# Crystals that contain zirconium compared by volume per atom and minimum direct gap

For 12 crystals that contain zirconium, the volume per atom and minimum direct gap were calculated with AM05 using Quantum ESPRESSO 7.5, and the results are collected below. Unlike the other columns, the mean atomic mass is not computed but simply read off from the formula.

| crystal | structure | volume per atom (Å³) | minimum direct gap (eV) | mean atomic mass (u) |
|---|---|---|---|---|
| ZrO2 | fluorite | 10.83 | 3.795 | 41.07 |
| ZrGeC2 | P3m1 | 14.11 | 1.179 | 46.97 |
| ZrO2 | I4_1/amd | 14.27 | 4.104 | 41.07 |
| BaZrAl2O6 | P4/mmm | 10.52 | 2.122 | 37.85 |
| CaZrAl2O6 | P4/mmm | 9.80 | 2.418 | 28.13 |
| ZrHfO4 | Cmmm | 12.66 | 3.655 | 55.62 |
| ZrCoAs | half-Heusler | 15.94 | 1.983 | 75.03 |
| Ba2ZrTiO6 | Fm-3m | 13.59 | 2.377 | 50.97 |
| Zr3HfSe8 | P-43m | 23.24 | 0.457 | 90.33 |
| Ba2ZrPbO6 | P4/mmm | 15.22 | 1.749 | 66.91 |
| ZrTiO4 | F-43m | 27.35 | 3.959 | 33.85 |
| ZrSe2 | P4_2/nmc | 23.32 | 0.458 | 83.06 |

As a rule, the minimum direct gap goes down as the mean atomic mass goes up, though not in every case. ZrO2 (I4_1/amd) does not fit this tendency. Its mean atomic mass is higher than that of CaZrAl2O6 (41.07 u against 28.13 u), yet its minimum direct gap is larger (4.104 eV against 2.418 eV). Of all the crystals listed, ZrO2 (I4_1/amd) comes out with the largest minimum direct gap (4.104 eV), while Zr3HfSe8 has the smallest (0.457 eV).